## Crystals that contain hafnium: maximum atomic spin moments

The workflow computed maximum atomic spin moments for 10 crystals that contain hafnium. It used r2SCAN as the method and VASP 6.6.1 as the program. The results are collected in the following table. The structures used here come from a prior relaxation with PBEsol. Mean atomic masses are taken from the chemical formulas. They are not outputs of the calculations.

```json
[
  {"crystal": "Hf2CrN3 (C2/c)", "mean atomic mass (u)": 75, "max. spin moment of an atom (μB)": 2.97},
  {"crystal": "HfMn6Ge6 (P6/mmm)", "mean atomic mass (u)": 73, "max. spin moment of an atom (μB)": 2.36},
  {"crystal": "EuHfAgWO6 (F-43m)", "mean atomic mass (u)": 72, "max. spin moment of an atom (μB)": 6.51},
  {"crystal": "HfMn6Ga6 (P6/mmm)", "mean atomic mass (u)": 71, "max. spin moment of an atom (μB)": 2.58},
  {"crystal": "Zr2Hf3CrN6 (P2/m)", "mean atomic mass (u)": 71, "max. spin moment of an atom (μB)": 2.45},
  {"crystal": "HfCoNiSi2 (I-4m2)", "mean atomic mass (u)": 70, "max. spin moment of an atom (μB)": 0.83},
  {"crystal": "HfVO4 (P2_1)", "mean atomic mass (u)": 49, "max. spin moment of an atom (μB)": 1.04},
  {"crystal": "HfTiNbGeO8 (P222)", "mean atomic mass (u)": 43, "max. spin moment of an atom (μB)": 0.63},
  {"crystal": "HfTi2NbO8 (Cmm2)", "mean atomic mass (u)": 41, "max. spin moment of an atom (μB)": 0.40},
  {"crystal": "HfTi2VO8 (P2)", "mean atomic mass (u)": 38, "max. spin moment of an atom (μB)": 0.97}
]
```

Crystals with a higher mean atomic mass mostly have a larger maximum atomic spin moment as well. Compare HfMn6Ge6 with HfMn6Ga6. The mean atomic mass is 73 u for HfMn6Ge6 and 71 u for HfMn6Ga6, so it is higher for HfMn6Ge6. The maximum atomic spin moment is 2.36 μB for HfMn6Ge6 and 2.58 μB for HfMn6Ga6, which is smaller for HfMn6Ge6.